For 14 crystals that contain antimony, the entropy at 298 K, Debye temperature and heat capacity at 300 K given below were calculated with PET-OMAD-S using UPET.

```
crystal	entropy at 298 K (J/(K·mol of atoms))	elastic Debye temperature (K)	isobaric heat capacity at 300 K (J/(K·mol of atoms))
AlBSbN (R3m)	17	510	18
B3SbAs2 (Imm2)	18	534	18
Al2SbP (P-4m2)	28	353	22
AlGa2SbP2 (I-4m2)	29	338	22
Al3Sb2P (I-4m2)	30	322	22
Al2SbP (R-3m)	33	347	24
InBSb2 (P-4m2)	34	239	22
ScPdSb (half-Heusler)	35	298	24
Al3InSb4 (P-43m)	36	253	23
Sc4BiSb3 (Pm-3m)	37	272	24
Mg3Sb2 (C2/m)	38	246	24
AlGaIn2Sb4 (P-42m)	41	219	24
CuPtSb2 (P-3m1)	42	221	25
KCdSb (P4/nmm)	47	171	25
```

Of all entries, KCdSb has the highest entropy at 298 K (47 J/(K·mol of atoms)) and AlBSbN has the lowest (17 J/(K·mol of atoms)). A higher Debye temperature tends to go with a lower entropy at 298 K in this table. The tendency does not hold for Sc4BiSb3 and InBSb2. Although Sc4BiSb3 has the higher Debye temperature, 272 K compared with 239 K, its entropy at 298 K of 37 J/(K·mol of atoms) is higher than the 34 J/(K·mol of atoms) of InBSb2.

Some of the crystals here exist only on paper. Calculations of this type do not decide whether they can be made.